This page collects calculated surface energy relative to the bulk and H2, minimum direct gap and electron affinity for 8 films that contain silicon. The calculations were carried out in the unnamed plane-wave code at the PBE level.

```
crystal         crystal structure              film  surface energy against bulk and H2 (J/m²)  minimum direct gap (eV)  electron affinity (eV)
SiGe(010)                    Amm2  13.9 Å, H-capped                                       0.21                    0.870                   3.549
Si3Ge(11-20)                 P3m1   7.8 Å, H-capped                                       0.18                    2.110                   3.162
SiGe6(100)                   C2/m  16.3 Å, H-capped                                       0.40                    0.773                   3.892
SiGeSn(010)                    Cm   6.3 Å, H-capped                                       0.28                    1.515                   3.395
Si2Sn(11-20)                 P3m1   6.2 Å, H-capped                                       0.14                    1.476                   3.336
SiC(10-10)                 P6_3mc   8.0 Å, H-capped                                      -0.07                    2.752                   2.277
Si3Sn(11-20)                  R3m   8.1 Å, H-capped                                       0.09                    1.177                   3.518
SiGe4Sn(11-20)               P3m1   6.2 Å, H-capped                                       0.25                    1.464                   3.537
```

Crystals with a higher surface energy relative to the bulk and H2 tend to have a larger electron affinity as well. Si3Ge(11-20) and Si3Sn(11-20) go against this. Although the surface energy relative to the bulk and H2 of Si3Ge(11-20) (0.18 J/m²) is higher than that of Si3Sn(11-20) (0.09 J/m²), a smaller electron affinity is obtained for Si3Ge(11-20): 3.162 eV against 3.518 eV.